Calculated birefringence and shear modulus of crystals that contain zirconium

For 9 crystals that contain zirconium we calculated the birefringence and shear modulus with PBE, using VASP 6.6.1. The results are collected in the table below.

```
crystal,structure,"birefringence, extraordinary less ordinary index",shear modulus (GPa)
Ba2ZrHfO6,P4/mmm,0.001,97.27
Ba3Zr2TiO9,P-3m1,-0.003,94.71
ZrO2,P4_2/mnm,0.145,92.71
Zr4Co4BiSb3,P-43m,0.000,74.10
Ca2ZrPbO6,P4/mmm,-0.029,65.31
Zr2SiSnO8,I-4m2,0.116,63.33
ZrPtGe,half-Heusler,0.000,59.84
Ba2ZrO4,I4/mmm,0.028,56.64
CsRbZrCl6,F-43m,0.000,4.45
```

The highest birefringence in the table is that of ZrO2 (0.145), and the lowest is that of Ca2ZrPbO6 (-0.029). The birefringence gives no useful indication of the shear modulus for the crystals listed here.